Calculated maximum shift of a host atom, defect formation energy and outward shift of the neighbours of arsenic vacancies in crystals that contain phosphorus

For 16 arsenic vacancies in crystals that contain phosphorus, the maximum shift of a host atom, defect formation energy and outward shift of the neighbours come from calculations with PBE in VASP. The table collects them.

```
crystal         crystal structure                                                                  defect  max. shift of a host atom (Å)  defect formation energy (eV)  mean outward shift of neighbours (Å)
Na3Sc3Ag6As4P2               P321                    As vacancy (next to 6 Ag and 3 Na), cell of 35 atoms                          0.212                         1.160                                 -0.10
In3AsPN                      P3m1                                            As vacancy, cell of 23 atoms                          0.316                         1.294                                 -0.17
In2AsP                       Pmm2                              As vacancy (site 3 of 3), cell of 23 atoms                          0.760                         2.289                                 -0.15
Ga2In2As3P                   Pmm2                              As vacancy (site 1 of 3), cell of 31 atoms                          0.567                         2.489                                 -0.09
B5AsP2N2                       Cm                                            As vacancy, cell of 39 atoms                          0.481                         2.606                                 -0.07
Si2AsP                          –                       As vacancy (site 3 of 3), sheet, cell of 35 atoms                          0.530                         2.674                                 -0.20
Ga2In3As4P                    R3m                              As vacancy (site 2 of 4), cell of 29 atoms                          0.567                         2.746                                 -0.11
AlGa5As5P                      Pm                              As vacancy (site 5 of 5), cell of 23 atoms                          0.450                         2.992                                 -0.14
Ga4As3P                     I-42m                              As vacancy (site 2 of 2), cell of 31 atoms                          0.527                         3.004                                 -0.10
Al2Ga2As3P                   P3m1                    As vacancy (next to 1 Al and 3 Ga), cell of 31 atoms                          0.204                         3.047                                 -0.13
AlGa5As3P3                     Pm                              As vacancy (site 2 of 3), cell of 23 atoms                          0.596                         3.122                                 -0.17
Nb2AsP                         Cm                              As vacancy (site 2 of 3), cell of 35 atoms                          0.057                         3.664                                  0.00
Al6Sb2As3P                     Cm                              As vacancy (site 2 of 3), cell of 35 atoms                          0.604                         3.956                                 -0.26
Al2AsP                       P3m1  As vacancy, +1.2% biaxial strain in the (0001) plane, cell of 35 atoms                          0.291                         4.030                                 -0.19
Al2In3As2P3                   R3m                             As vacancy (next to 4 Al), cell of 29 atoms                          0.321                         4.072                                 -0.18
Al5AsP4                       I-4                                            As vacancy, cell of 39 atoms                          0.251                         4.228                                 -0.23
```

Of all crystals in the table, the As vacancy in In2AsP has the largest maximum shift of a host atom and the As vacancy in Nb2AsP the smallest. In this table, the maximum shift of a host atom and the defect formation energy show no clear relation. We consider neutral defects only. Their energies assume that atoms are exchanged with the pure elements.